# The density of states near the Fermi level, maximum atomic spin moment and Fermi velocity of crystals that contain tin

For 14 crystals that contain tin, the following table gives the density of states near the Fermi level, maximum atomic spin moment and Fermi velocity as calculated with r2SCAN in VASP 6.6.1. All calculations start from crystal structures relaxed with PBE.

```json
[
  {"crystal": "CoCuAgSn (F-43m)", "DOS within 0.2 eV of the Fermi level (states/eV per atom)": 0.3, "max. spin moment of an atom (μB)": 1.7, "mean Fermi velocity (×10⁵ m/s)": 7.8},
  {"crystal": "MnCoNiSn (F-43m)", "DOS within 0.2 eV of the Fermi level (states/eV per atom)": 0.2, "max. spin moment of an atom (μB)": 3.8, "mean Fermi velocity (×10⁵ m/s)": 7.4},
  {"crystal": "AlCoRuSn (P4mm)", "DOS within 0.2 eV of the Fermi level (states/eV per atom)": 0.3, "max. spin moment of an atom (μB)": 0.8, "mean Fermi velocity (×10⁵ m/s)": 5.8},
  {"crystal": "MnAlPtSn (F-43m)", "DOS within 0.2 eV of the Fermi level (states/eV per atom)": 0.3, "max. spin moment of an atom (μB)": 4.0, "mean Fermi velocity (×10⁵ m/s)": 5.6},
  {"crystal": "MnSn (P4/mmm)", "DOS within 0.2 eV of the Fermi level (states/eV per atom)": 0.8, "max. spin moment of an atom (μB)": 3.8, "mean Fermi velocity (×10⁵ m/s)": 5.5},
  {"crystal": "MnAlCoSn (F-43m)", "DOS within 0.2 eV of the Fermi level (states/eV per atom)": 0.3, "max. spin moment of an atom (μB)": 3.6, "mean Fermi velocity (×10⁵ m/s)": 5.3},
  {"crystal": "MnAlNiSn (F-43m)", "DOS within 0.2 eV of the Fermi level (states/eV per atom)": 0.4, "max. spin moment of an atom (μB)": 3.8, "mean Fermi velocity (×10⁵ m/s)": 4.9},
  {"crystal": "Mn2HgSn (Pmmm)", "DOS within 0.2 eV of the Fermi level (states/eV per atom)": 0.6, "max. spin moment of an atom (μB)": 3.9, "mean Fermi velocity (×10⁵ m/s)": 4.0},
  {"crystal": "TiSiSnC (Pmm2)", "DOS within 0.2 eV of the Fermi level (states/eV per atom)": 0.4, "max. spin moment of an atom (μB)": 1.1, "mean Fermi velocity (×10⁵ m/s)": 3.8},
  {"crystal": "VSnPbC (P3m1)", "DOS within 0.2 eV of the Fermi level (states/eV per atom)": 0.5, "max. spin moment of an atom (μB)": 2.1, "mean Fermi velocity (×10⁵ m/s)": 3.5},
  {"crystal": "VNi2Sn (Heusler)", "DOS within 0.2 eV of the Fermi level (states/eV per atom)": 1.0, "max. spin moment of an atom (μB)": 1.8, "mean Fermi velocity (×10⁵ m/s)": 2.3},
  {"crystal": "CoAg2Sn (Heusler)", "DOS within 0.2 eV of the Fermi level (states/eV per atom)": 1.4, "max. spin moment of an atom (μB)": 1.8, "mean Fermi velocity (×10⁵ m/s)": 2.1},
  {"crystal": "VCo2Sn (Heusler)", "DOS within 0.2 eV of the Fermi level (states/eV per atom)": 0.8, "max. spin moment of an atom (μB)": 1.2, "mean Fermi velocity (×10⁵ m/s)": 1.8},
  {"crystal": "EuSnPN (P3m1)", "DOS within 0.2 eV of the Fermi level (states/eV per atom)": 0.8, "max. spin moment of an atom (μB)": 6.3, "mean Fermi velocity (×10⁵ m/s)": 1.7}
]
```

The maximum atomic spin moment ranges from 0.8 μB for AlCoRuSn up to 6.3 μB for EuSnPN. Sorting by maximum atomic spin moment leaves the Fermi velocity scattered without a clear pattern. On average, the maximum atomic spin moment is 3.8 μB for the 6 crystals that contain manganese and 2.1 μB for the rest.